## Crystals of space group P3m1: minimum optical phonon frequency and elastic constant C13

Listed below are the minimum optical phonon frequency and elastic constant C13 of 8 crystals of space group P3m1. All values were obtained from PET-MAD-S 1.6 calculations in UPET.

<table>
<tr><th>crystal</th><th>min. optical phonon at Γ (cm⁻¹)</th><th>C13 (GPa)</th></tr>
<tr><td>Hg4TeSe2S</td><td>19</td><td>31.54</td></tr>
<tr><td>TiTaNbC3</td><td>103</td><td>156.00</td></tr>
<tr><td>MgSnN2</td><td>141</td><td>70.77</td></tr>
<tr><td>MgHgTeSe</td><td>26</td><td>27.27</td></tr>
<tr><td>Ga2InB3N6</td><td>59</td><td>107.25</td></tr>
<tr><td>Al2Ga3BiN6</td><td>45</td><td>79.49</td></tr>
<tr><td>YAl4InN6</td><td>42</td><td>106.27</td></tr>
<tr><td>AlIn2As2N</td><td>42</td><td>44.70</td></tr>
</table>

In general, the elastic constant C13 is higher where the minimum optical phonon frequency is higher. MgSnN2 and Ga2InB3N6 do not follow this trend. MgSnN2 has the higher minimum optical phonon frequency (141 cm⁻¹ against 59 cm⁻¹), but its elastic constant C13 is lower (70.77 GPa against 107.25 GPa).